**Density of states near the Fermi level and Fermi velocity of crystals that contain phosphorus**

The table gives density of states near the Fermi level and Fermi velocity for 10 crystals that contain phosphorus, calculated with r2SCAN in VASP. Structures come from an earlier relaxation with rev-vdW-DF2.

\begin{tabular}{lrrr}
\hline
crystal & structure & DOS within 0.2 eV of the Fermi level (states/eV per atom) & mean Fermi velocity (×10⁵ m/s) \\
\hline
B2PN & P-3m1 & 0.27 & 10.32 \\
Al2PN & P-3m1 & 0.28 & 10.20 \\
SiPbAsP & R3m & 0.29 & 10.23 \\
InBSbP & R3m & 0.30 & 8.84 \\
Ga2PN & P-3m1 & 0.31 & 9.31 \\
GePbAsP & R3m & 0.33 & 9.17 \\
GaBSbP & R3m & 0.33 & 9.38 \\
In2PN & P-3m1 & 0.34 & 7.40 \\
InFePBr & P4mm & 0.43 & 3.34 \\
Mn2PI & P3m1 & 0.61 & 1.83 \\
\hline
\end{tabular}

Density of states near the Fermi level and Fermi velocity tend to move in opposite directions in this table. GaBSbP and InBSbP go against this tendency. The density of states near the Fermi level of GaBSbP is 0.33 states/eV per atom and that of InBSbP is 0.30 states/eV per atom, but the Fermi velocity of GaBSbP, 9.38 ×10⁵ m/s, is higher than that of InBSbP, 8.84 ×10⁵ m/s. The Fermi velocity is highest for B2PN and lowest for Mn2PI.